The mean nearest-neighbour distance and band gap of 17 crystals that contain caesium follow, all computed in VASP with PBEsol.

| crystal | structure | mean nearest-neighbour distance (Å) | band gap (eV) |
|---|---|---|---|
| CsKH2 | P4/mmm | 2.999 | 1.757 |
| CsCd4AsN2 | P4/mmm | 2.548 | 0.000 |
| Cs2SiP2 | Ibam | 2.750 | 1.219 |
| CsKPb2I6 | P4/mmm | 3.379 | 1.199 |
| Cs2CdHgBr6 | Fm-3m | 2.976 | 0.000 |
| Cs3RbPd2C4 | Cm | 2.198 | 1.647 |
| Cs3CuO | P6_3/mmc | 3.007 | 1.530 |
| Cs2YCuBr6 | Fm-3m | 2.885 | 2.250 |
| Cs4NaLiGa2Cl12 | R3m | 2.642 | 3.219 |
| CsAg2PS4 | I-42m | 2.342 | 1.150 |
| Cs2VPbBr6 | Fm-3m | 2.890 | 0.577 |
| Cs2MgHfBr6 | P-3m1 | 2.908 | 0.000 |
| CsW3Cl9 | P-3 | 2.492 | 0.000 |
| CsMnCl3 | R-3m | 2.718 | 1.033 |
| CsLiTa2O6 | R3m | 2.026 | 2.660 |
| Cs2CdPbBrCl5 | Pmmm | 2.888 | 1.014 |
| CsPt2Se3 | R-3m | 2.634 | 1.002 |

Of all entries, CsLiTa2O6 shows the smallest mean nearest-neighbour distance, 2.026 Å, and CsKPb2I6 the largest mean nearest-neighbour distance, 3.379 Å. The table shows no consistent connection between band gap and mean nearest-neighbour distance. The crystals Cs2SiP2 and CsKPb2I6 have nearly the same band gap, 1.219 eV and 1.199 eV, but clearly different mean nearest-neighbour distances, 2.750 Å and 3.379 Å. Band gaps from PBEsol usually come out smaller than measured ones. Not every crystal here is known to be makeable. Calculations of this kind cannot settle that, and some of the structures exist only on paper.